Computed effective hole masses of crystals that contain arsenic

The table below lists the effective hole masses of 12 crystals that contain arsenic, calculated with PBE in FLEUR. Before these calculations, the structures had been relaxed with another method, PBEsol. Keep in mind that the mean atomic mass is given by the formula. It is not an output of the calculations.

\begin{tabular}{lrr}
\hline
crystal & hole mass (mₑ) & mean atomic mass (u) \\
\hline
AlGa2SbAs2 (I-4m2) & 0.081 & 73.0 \\
MgSnAs2 (I-42d) & 0.129 & 73.2 \\
AlIn2AsP2 (I-4m2) & 0.170 & 65.6 \\
PdAs2 (C2/c) & 0.193 & 85.4 \\
Al3SbAs2 (P3m1) & 0.234 & 58.8 \\
Al3As2P (I-4m2) & 0.275 & 43.6 \\
AlB2AsP2 (I-4m2) & 0.287 & 30.9 \\
Al3AsP2 (P3m1) & 0.315 & 36.3 \\
SrGa2As2 (P2\_1/c) & 0.580 & 75.4 \\
PdPtAs4 (P-1) & 0.767 & 100.2 \\
Na2SnAs2S6 (P-3) & 1.097 & 46.1 \\
ZrCoAs (half-Heusler) & 1.193 & 75.0 \\
\hline
\end{tabular}

For these crystals, knowing the effective hole mass tells you little about the mean atomic mass. The 6 crystals that contain aluminium have a mean effective hole mass of 0.227 mₑ, the others one of 0.660 mₑ. With 1.193 mₑ, the effective hole mass of ZrCoAs is the largest in this table. The effective hole mass of AlGa2SbAs2, 0.081 mₑ, is the smallest.